# Calculated density of states near the Fermi level and Fermi velocity for crystals of three elements

The table below lists the density of states near the Fermi level and Fermi velocity of 16 crystals of three elements, calculated with WC in Elk. The crystal structures used here had been relaxed beforehand with r2SCAN. The mean atomic mass listed in the table follows from the formula of each crystal and does not depend on the calculations.

| crystal | mean atomic mass (u) | DOS within 0.2 eV of the Fermi level (states/eV per atom) | mean Fermi velocity (×10⁵ m/s) |
|---|---|---|---|
| WSiC2 (P-4m2) | 59 | 0.674 | 4.07 |
| CuIrW2 (Pmm2) | 156 | 0.650 | 4.00 |
| CaPbBi2 (P4/mmm) | 166 | 0.584 | 6.82 |
| CoPtW2 (Pmm2) | 155 | 0.575 | 4.44 |
| Hg2TeS (P4/mmm) | 140 | 0.523 | 6.34 |
| WGeC2 (P-4m2) | 70 | 0.484 | 5.48 |
| Sc2AsTe (R-3m) | 73 | 0.481 | 4.52 |
| Li2CdSn (P-6m2) | 61 | 0.472 | 8.64 |
| Li2CdPb (P-6m2) | 83 | 0.459 | 8.73 |
| NbMoN2 (P-3m1) | 54 | 0.407 | 5.94 |
| YInCu2 (Heusler) | 83 | 0.356 | 6.73 |
| Ga2TeS (P4/mmm) | 75 | 0.352 | 8.87 |
| LaInN2 (P4/mmm) | 70 | 0.349 | 2.98 |
| TaNbC2 (P4/mmm) | 74 | 0.340 | 8.50 |
| MgIr2Ge (Heusler) | 120 | 0.318 | 3.15 |
| ScCuSn (half-Heusler) | 76 | 0.171 | 3.84 |

- The Fermi velocity ranges from 2.98 ×10⁵ m/s for LaInN2 up to 8.87 ×10⁵ m/s for Ga2TeS.
- For these crystals, knowing the Fermi velocity tells us little about the density of states near the Fermi level, since the two are not clearly related here.
- A similar Fermi velocity does not guarantee a similar density of states near the Fermi level. For CaPbBi2 and YInCu2 the Fermi velocity is 6.82 ×10⁵ m/s and 6.73 ×10⁵ m/s, but the density of states near the Fermi level is 0.584 states/eV per atom and 0.356 states/eV per atom.